### Values of maximum shift of a host atom and outward shift of the neighbours for point defects in crystals that contain phosphorus

The table lists maximum shift of a host atom and outward shift of the neighbours for 6 point defects in crystals that contain phosphorus. All values were calculated with PBE in VASP 6.6.1.

<table>
<tr><th>crystal</th><th>crystal structure</th><th>defect</th><th>max. shift of a host atom (Å)</th><th>mean outward shift of neighbours (Å)</th></tr>
<tr><td>AlGa2P3</td><td>P3m1</td><td>P-on-Al antisite, cell of 54 atoms</td><td>0.07</td><td>0.04</td></tr>
<tr><td>Ga3Sb2P</td><td>P3m1</td><td>P-on-Ga antisite (site 1 of 6), cell of 36 atoms</td><td>0.11</td><td>0.04</td></tr>
<tr><td>GaInSbP</td><td>Pmm2</td><td>Ga-on-P antisite, −1.6% biaxial strain in the (001) plane, cell of 32 atoms</td><td>0.14</td><td>0.02</td></tr>
<tr><td>In6Sb2AsP3</td><td>P3m1</td><td>Sb-on-P antisite (site 2 of 3), cell of 36 atoms</td><td>0.24</td><td>0.20</td></tr>
<tr><td>Ga4InAs2P3</td><td>R3m</td><td>In-on-Ga antisite (site 2 of 4), cell of 30 atoms</td><td>0.14</td><td>0.13</td></tr>
<tr><td>Al2InP3</td><td>P3m1</td><td>In-on-P antisite (next to 3 Al and 1 In), cell of 24 atoms</td><td>0.22</td><td>0.21</td></tr>
</table>

Where the maximum shift of a host atom is larger, the outward shift of the neighbours is usually larger too. One exception is the Ga-on-P antisite in GaInSbP. Its maximum shift of a host atom of 0.14 Å exceeds the 0.07 Å of the P-on-Al antisite in AlGa2P3. Its outward shift of the neighbours, 0.02 Å, is nevertheless smaller than the 0.04 Å of the P-on-Al antisite in AlGa2P3. The outward shift of the neighbours is largest for the In-on-P antisite in Al2InP3 (0.21 Å). It is smallest for the Ga-on-P antisite in GaInSbP (0.02 Å).